The following lattice parameter a and density values were obtained from UPET calculations with PET-OMat-S+D3(BJ). The set comprised 9 crystals of space group P4mm that contain oxygen. No calculation was needed for the mean atomic mass, which followed from the formula.

```
crystal	a (Å)	mean atomic mass (u)	density (g/cm³)
CdSnO2	3.9412	66	6.6
CaTiO3	3.8214	27	3.8
ZnSnO2	3.8750	54	5.4
Sb2IBrO2	3.8401	80	6.3
TiHgBi2O6	5.3421	76	8.3
MgGeO3	3.5144	29	4.2
MgSnO2	3.8596	44	4.4
Ba2SrTi3O9	3.9639	43	5.7
PbTiO3	3.8841	61	7.8
```

- The lattice parameter a was largest for TiHgBi2O6 (5.3421 Å) and smallest for MgGeO3 (3.5144 Å).
- In most cases, the crystals with the higher density also showed the larger lattice parameter a.
- The trend did not hold for Sb2IBrO2 compared with ZnSnO2. Although Sb2IBrO2 had the higher density (6.3 g/cm³ versus 5.4 g/cm³), its lattice parameter a (3.8401 Å) was smaller than that of ZnSnO2 (3.8750 Å).
- Another departure from the tendency was recorded for PbTiO3 against Ba2SrTi3O9. Although PbTiO3 had the higher density of the two (7.8 g/cm³ versus 5.7 g/cm³), its lattice parameter a was smaller than that of Ba2SrTi3O9 (3.8841 Å versus 3.9639 Å).
- The 4 crystals that contain titanium had a mean lattice parameter a of 4.2529 Å, the others one of 3.8061 Å.

The results said nothing about whether all of these crystals could be made. Several were purely hypothetical.